Below are the surface energy, electron affinity and minimum direct gap of 11 films with (110) faces, each obtained from a PBEsol calculation in VASP.

\begin{tabular}{lrrrrr}
\hline
crystal & crystal structure & film & surface energy (J/m²) & electron affinity (eV) & minimum direct gap (eV) \\
\hline
HgS(110) & zinc blende & 10.4 Å & 0.25 & 5.0 & 0.5 \\
SnS(110) & Pnma & 7.5 Å & 0.36 & 4.1 & 1.1 \\
SnSeS(110) & I4\_1md & 5.3 Å & 0.33 & 4.7 & 1.1 \\
CsKSe(110) & half-Heusler & 8.5 Å & 0.20 & 1.8 & 1.7 \\
Mg2ZnSnO4(110) & I4mm & 10.9 Å & 0.28 & 2.9 & 1.7 \\
LiAgCl2(110) & P4/mmm & 10.7 Å & 0.15 & 3.7 & 2.7 \\
MgSiN2(110) & I-42d & 9.8 Å & 2.22 & 2.7 & 2.8 \\
LaVO4(110) & I4\_1/amd & 7.9 Å & 0.68 & 4.3 & 2.9 \\
Li2S(110) & antifluorite & 12.0 Å & 0.57 & 1.9 & 3.5 \\
HfTiO4(110) & I4\_1md & 4.7 Å & 1.00 & 4.0 & 3.9 \\
Rb2IBr(110) & P4/mmm & 17.7 Å & 0.08 & 1.8 & 4.0 \\
\hline
\end{tabular}

In this set, the surface energy is no guide to the electron affinity.